Crystals that contain lithium: band gap and mean nearest-neighbour distance

The table lists the band gap and mean nearest-neighbour distance of 14 crystals that contain lithium, calculated with WC in GPAW 26.7.0.

\begin{tabular}{lrrr}
\hline
crystal & structure & band gap (eV) & mean nearest-neighbour distance (Å) \\
\hline
Li3ICl2 & I4/mmm & 4.434 & 2.51 \\
Li2Ga2SeS3 & C2 & 2.640 & 2.34 \\
LiCl & NiAs type & 5.053 & 2.60 \\
LiSbS2 & P4/mmm & 0.000 & 2.63 \\
SrLi4Se2I2 & P4/mmm & 2.060 & 2.69 \\
Li8PbO6 & R-3 & 2.544 & 1.96 \\
LiGaSe2 & I-42d & 2.059 & 2.45 \\
LiAlSe2 & I-42d & 2.902 & 2.44 \\
Ba2NaLiPd2H6 & P-3m1 & 1.244 & 2.02 \\
LiNbO3 & R-3 & 4.040 & 1.93 \\
LiGaS2 & I-42d & 2.884 & 2.33 \\
LiCl & rock salt & 6.304 & 2.54 \\
LiBiBr6 & R-3 & 0.000 & 2.68 \\
LiCl & CsCl type & 4.437 & 2.80 \\
\hline
\end{tabular}

No clear link between band gap and mean nearest-neighbour distance appears in these data. The largest mean nearest-neighbour distance belongs to LiCl (CsCl type), at 2.80 Å, and the smallest mean nearest-neighbour distance to LiNbO3, at 1.93 Å.